Here 6 crystals of space group I4/m are set side by side by their density, volume per atom, minimum optical phonon frequency and refractive index. Every value was computed with LDA using VASP 6.6.1.

```
crystal    density (g/cm³)  volume per atom (Å³)  min. optical phonon at Γ (cm⁻¹)  long-wavelength refractive index
Ca2TiSnO6             4.96                 11.49                           −150.4                              2.22
Sr2TiSnO6             5.97                 12.19                            −36.7                              2.22
Ba2CaMoO6             5.98                 14.07                             51.4                              2.22
Ba2CaTeO6             6.26                 14.27                             23.3                              2.00
Ba2CaWO6              6.95                 14.20                             48.0                              2.15
TiSnPb2O6             9.05                 12.42                            −74.8                              2.67
```

As a rule, crystals with a higher refractive index here have a smaller volume per atom, though the pattern is not without exceptions. The trend does not always hold. TiSnPb2O6 has a higher refractive index than Ca2TiSnO6 (2.67 against 2.22), yet its volume per atom is larger: 12.42 Å³ compared with 11.49 Å³. Among the 3 entries that contain titanium, the mean refractive index is 2.37, while for the others it is 2.12. Of all the crystals listed, TiSnPb2O6 has the highest refractive index, namely 2.67, and Ba2CaTeO6 the lowest, namely 2.00. The table lists phonon frequencies, and where one of them is negative, it represents an imaginary frequency. That is a sign that this form of the structure is not stable.